Let's start with the table. It holds the shear modulus and elastic constant C44 of 15 crystals of space group P-3m1, all computed with r2SCAN+rVV10 in the unnamed code.

```
crystal    shear modulus (GPa)  C44 (GPa)
YIn2N3                   100.3         87
AlGaCu2O4                 76.5         36
ScAlCu2O4                 60.2         28
AlInCu2O4                 52.2         26
NiH2O2                    46.0         39
FeH2O2                    34.7         29
PtSnS4                    27.2         12
NbSnS4                    27.0         12
MnGa2S4                   24.1         13
Ga2SeS                    21.4         10
Sc4GeTe7                  20.5         14
Ga2CoS4                   18.7         10
In2SeS                    16.2         10
CaPb3I8                    7.3          6
SnPb2I6                    7.2          7
```

In general, a higher elastic constant C44 comes with a higher shear modulus in this table, with some exceptions. Not every pair fits. For Sc4GeTe7 the elastic constant C44 is 14 GPa and for PtSnS4 it is 12 GPa, so Sc4GeTe7 is ahead there. Its shear modulus, however, is lower: 20.5 GPa for Sc4GeTe7, 27.2 GPa for PtSnS4. The same thing happens with NiH2O2 and ScAlCu2O4. NiH2O2 has a higher elastic constant C44 than ScAlCu2O4 (39 GPa versus 28 GPa), and still its shear modulus is lower, 46.0 GPa compared with 60.2 GPa. Whether all of these crystals can be made is not something these calculations show. Some exist only on paper.